Values of change in volume per atom and distance to the site's neighbours in zinc-doped crystals that contain antimony

The table below lists the change in volume per atom and distance to the site's neighbours of 8 zinc-doped crystals that contain antimony, all calculated with MACE-MPA-0+D3(BJ) in MACE 0.3.16.

```
crystal      crystal structure                      defect  change in volume (%)  mean distance to neighbours (Å)
Sr3LiSbO6                 R-3c  Zn-doped, cell of 44 atoms                  0.81                             2.24
BiSbTe3                    R3m  Zn-doped, cell of 35 atoms                 −1.44                             2.94
Al4GaSb5                   R3m  Zn-doped, cell of 40 atoms                 −0.04                             2.62
AlGaIn2Sb4                Amm2  Zn-doped, cell of 32 atoms                 −1.33                             2.64
GaAlSb2                  P-4m2  Zn-doped, cell of 32 atoms                 −0.01                             2.63
AlGa4InSb6                P3m1  Zn-doped, cell of 36 atoms                 −0.19                             2.63
Sb4Te5Se                  R-3m  Zn-doped, cell of 30 atoms                 −1.80                             2.83
Al2Ga4InSb7                 Cm  Zn-doped, cell of 28 atoms                 −0.18                             2.63
```

At the top end of the change in volume per atom values sits Zn-doped Sr3LiSbO6 with 0.81 %. At the bottom end is Zn-doped Sb4Te5Se with −1.80 %. The distance to the site's neighbours and the change in volume per atom largely run against each other here: a larger distance to the site's neighbours usually comes with a smaller change in volume per atom. Zn-doped BiSbTe3 and Zn-doped Sb4Te5Se run against this pattern. Zn-doped BiSbTe3 has the larger distance to the site's neighbours (2.94 Å vs. 2.83 Å), and still its change in volume per atom, −1.44 %, is larger than the −1.80 % found for Zn-doped Sb4Te5Se. Zn-doped Al4GaSb5 (2.62 Å) and Zn-doped AlGaIn2Sb4 (2.64 Å) match closely in distance to the site's neighbours. Their change in volume per atom, however, is −0.04 % and −1.33 %, respectively.